Calculations with MACE-MPA-0, performed in MACE 0.3.16, provide the maximum shift of a host atom and defect formation energy of the 10 boron interstitials tabulated below.

| crystal | crystal structure | defect | max. shift of a host atom (Å) | defect formation energy (eV) |
|---|---|---|---|---|
| Nb2CN | R-3m | B interstitial, cell of 29 atoms | 0.640 | 2.76 |
| HfNbCN | R3m | B interstitial, cell of 29 atoms | 0.473 | 2.73 |
| HfNbC2 | P4/mmm | B interstitial, cell of 33 atoms | 0.441 | 2.57 |
| RuB2 | Pmmn | B interstitial, cell of 25 atoms | 0.053 | 2.12 |
| PdGe | Pnma | B interstitial, cell of 33 atoms | 0.260 | 2.02 |
| Ti2ReB2 | P4/mbm | B interstitial, cell of 31 atoms | 0.314 | 1.86 |
| Re2N | P6_3/mmc | B interstitial, cell of 25 atoms | 0.117 | 1.45 |
| LiZnPt6 | P4/mmm | B interstitial, cell of 33 atoms | 0.275 | 0.21 |
| Ti3Al8Mo | Imm2 | B interstitial, cell of 25 atoms | 0.108 | 0.16 |
| Ba2Hg3Pd7O14 | C2/m | B interstitial, cell of 27 atoms | 1.244 | -2.08 |

The defect formation energy and the maximum shift of a host atom do not appear to be related in any systematic way for these crystals. Of all crystals listed, the B interstitial in Ba2Hg3Pd7O14 shows the largest maximum shift of a host atom (1.244 Å). At the other end of the range stands the B interstitial in RuB2, with 0.053 Å.